Calculated gap between filled and empty levels, change in volume per atom and distance to the site's neighbours of point defects in crystals that contain oxygen

We report the gap between filled and empty levels, change in volume per atom and distance to the site's neighbours of 8 point defects in crystals that contain oxygen. Every value results from a calculation with PBEsol in VASP 6.6.1.

```
crystal   crystal structure                      defect  gap between filled and empty levels (eV)  change in volume (%)  mean distance to neighbours (Å)
BaZrB2O6                R-3   V-doped, cell of 40 atoms                                     0.147                 -2.65                             1.93
LaCrO3                 R-3c  Ti-doped, cell of 40 atoms                                     0.000                  0.77                             1.97
Ta2O5                  Pmmn                        5% F                                     0.000                  0.88                             2.19
GaHO2                Pmn2_1  Mg-doped, cell of 32 atoms                                     0.000                  1.20                             2.07
ZrHfO4               P2_1/m                     12.5% N                                     0.266                  2.20                             2.14
Ga2O3                  R-3c   Y-doped, cell of 40 atoms                                     2.649                  2.78                             2.21
MgSiO3                  R-3  Bi-doped, cell of 40 atoms                                     0.615                  5.23                             2.44
SiGeO4               C222_1  Bi-doped, cell of 24 atoms                                     0.376                  7.52                             2.11
```

The gap between filled and empty levels and the change in volume per atom follow a common trend: where the gap between filled and empty levels is larger, the change in volume per atom is usually larger too. Compared with Ta2O5 with 5% F, V-doped BaZrB2O6 has a larger gap between filled and empty levels (0.147 eV against 0.000 eV), yet a smaller change in volume per atom (-2.65 % against 0.88 %), contrary to the trend. We find a further counterexample in Y-doped Ga2O3 and Bi-doped SiGeO4. With 2.649 eV, Y-doped Ga2O3 has the larger gap between filled and empty levels, while Bi-doped SiGeO4 reaches 0.376 eV. The change in volume per atom of Y-doped Ga2O3, however, is smaller, at 2.78 % compared with 7.52 % for Bi-doped SiGeO4.